Computed maximum zone-centre phonon frequency without LO shift, minimum optical phonon frequency and density for crystals that contain phosphorus

For 7 crystals that contain phosphorus, the maximum zone-centre phonon frequency without LO shift, minimum optical phonon frequency and density come from calculations with PET-OMAD-S+D3(BJ) in UPET 0.3.1. The table collects them.

| crystal | structure | max. phonon at Γ, no LO shift (cm⁻¹) | min. optical phonon at Γ (cm⁻¹) | density (g/cm³) |
|---|---|---|---|---|
| AlB5P6 | P-6m2 | 961.06 | -437.86 | 2.25 |
| Al5As2P3 | R3m | 467.21 | 50.85 | 3.01 |
| Al3In2P5 | Imm2 | 448.26 | 55.15 | 3.56 |
| Ga2InP3 | P3m1 | 375.62 | 48.48 | 4.53 |
| AlGa7As5P3 | Cm | 429.40 | 55.01 | 4.84 |
| Cd2PI | P3m1 | 321.11 | 32.82 | 5.41 |
| NbP | I4_1md | 401.73 | 179.02 | 6.84 |

In general, a higher maximum zone-centre phonon frequency without LO shift goes with a lower density. An exception to the trend: AlGa7As5P3 has a higher maximum zone-centre phonon frequency without LO shift than Ga2InP3 (429.40 cm⁻¹ against 375.62 cm⁻¹), but a higher density (4.84 g/cm³ against 4.53 g/cm³). The 4 crystals that contain aluminium have a mean density of 3.42 g/cm³. The others have a mean of 5.59 g/cm³.

Some phonon frequencies in the table may be negative. These are imaginary frequencies, and they mean the structure is not stable in this form.